The table below lists the defect formation energy, maximum shift of a host atom and outward shift of the neighbours of 10 point defects in crystals that contain zinc, all calculated with PET-MAD-S 1.6 in UPET 0.3.1.

| crystal | crystal structure | defect | defect formation energy (eV) | max. shift of a host atom (Å) | mean outward shift of neighbours (Å) |
|---|---|---|---|---|---|
| Mg5ZnCdSe7 | Imm2 | Se vacancy (site 2 of 7), cell of 27 atoms | 3.5 | 1.05 | -0.249 |
| Zn3SeS2 | P3m1 | Se vacancy (site 2 of 2), cell of 35 atoms | 3.8 | 0.60 | -0.452 |
| La2MgZn3Al4 | P-4m2 | Al vacancy (site 3 of 3), cell of 29 atoms | 0.7 | 0.46 | -0.140 |
| Zn3Al2Pt3 | Pm | Pt-on-Al antisite (13-fold site), cell of 32 atoms | 0.5 | 0.39 | 0.012 |
| ZnCdTe2 | R3m | Zn vacancy, cell of 27 atoms | 2.3 | 0.27 | -0.089 |
| ZnGeAs2 | I-42d | Zn vacancy, cell of 31 atoms | 2.1 | 0.22 | -0.209 |
| ZnCdHg2Te4 | I-4 | Zn-on-Hg antisite (site 2 of 2), cell of 32 atoms | -0.6 | 0.15 | -0.148 |
| Zr6ZnSb2 | P-62m | Zr vacancy (11-fold site), cell of 26 atoms | 2.9 | 0.11 | -0.023 |
| Zn2SeS | R3m | Se-on-S antisite (site 2 of 2), cell of 32 atoms | 0.3 | 0.09 | 0.070 |
| MgZnO2 | P4/mmm | Mg-on-Zn antisite, −0.75% biaxial strain in the (001) plane, cell of 32 atoms | -2.8 | 0.03 | -0.021 |

Comparing the columns, crystals with a higher defect formation energy mostly have a larger maximum shift of a host atom as well. An exception appears with the Zr vacancy in Zr6ZnSb2 and the Pt-on-Al antisite in Zn3Al2Pt3. Although the Zr vacancy in Zr6ZnSb2 has the higher defect formation energy (2.9 eV against 0.5 eV), its maximum shift of a host atom of 0.11 Å is smaller than the 0.39 Å of the Pt-on-Al antisite in Zn3Al2Pt3. We treat the defects as neutral and take the energies for atoms exchanged with the pure elements.